Calculated volume per atom and density of crystals of two elements

This table lists 9 crystals of two elements together with their volume per atom and density, each computed with revPBE+D4 as implemented in the unnamed code.

```
crystal     structure  volume per atom (Å³)  density (g/cm³)
CdSe      zinc blende                 28.49            5.577
GeSe             Pnma                 21.99            5.724
HgSe      zinc blende                 29.33            7.914
CdO         rock salt                 13.22            8.065
NaCl        rock salt                 23.20            2.091
K2S      antifluorite                 35.21            1.733
HgS       zinc blende                 25.79            7.490
HgTe      zinc blende                 34.96            7.794
GaP       zinc blende                 19.73            4.237
```

Values of the volume per atom range from 13.22 Å³ for CdO to 35.21 Å³ for K2S. Comparison of the volume per atom with the density reveals no consistent trend across these crystals.

The density follows from the mean atomic mass and the volume per atom: their quotient, in u/Å³, multiplied by 1.6605 gives the value in g/cm³. Along the series HgS 25.79 Å³, HgSe 29.33 Å³, HgTe 34.96 Å³, in which a single element is replaced by the one below it in its group, the volume per atom increases at every step.